Below you'll find 11 films that contain scandium with their mean nearest-neighbour distance and work function. These are calculated values. The method was PBEsol, run in GPAW.

```
crystal             crystal structure                    film  mean nearest-neighbour distance (Å)  work function (eV)
Y2ScS3(001)                         –   8 Å, Y at the surface                                 2.56               2.484
LuScInPd2(100)                      –  8 Å, Sc at the surface                                 2.74               3.401
ScTaC2(11-20)                    R-3m                   9.5 Å                                 2.13               3.686
Li2Sc3B5C5(11-20)                   –  7 Å, Li at the surface                                 1.84               3.727
Sc2In(10-10)                 P6_3/mmc                   8.6 Å                                 2.92               3.778
Sc3Hf2B5C5(11-20)                   –  7 Å, Hf at the surface                                 1.90               3.998
Sc5In5Sb4N6(11-20)                  –  8 Å, Sb at the surface                                 2.33               4.192
Sc3CoC4(010)                     Immm                   4.3 Å                                 1.77               4.250
ScP(110)                    rock salt                   5.6 Å                                 2.58               4.275
ScRu(110)                   CsCl type                   6.7 Å                                 2.70               4.299
ScAuGe(10-10)                  P6_3mc                   7.5 Å                                 2.66               4.800
```

For mean nearest-neighbour distance, Sc2In(10-10) is at the top with 2.92 Å. Sc3CoC4(010) is at the bottom with 1.77 Å. There is no clear link between work function and mean nearest-neighbour distance among these crystals. Sc5In5Sb4N6(11-20) has a work function of 4.192 eV and Sc3CoC4(010) one of 4.250 eV, nearly the same. The mean nearest-neighbour distance is 2.33 Å for Sc5In5Sb4N6(11-20) but 1.77 Å for Sc3CoC4(010).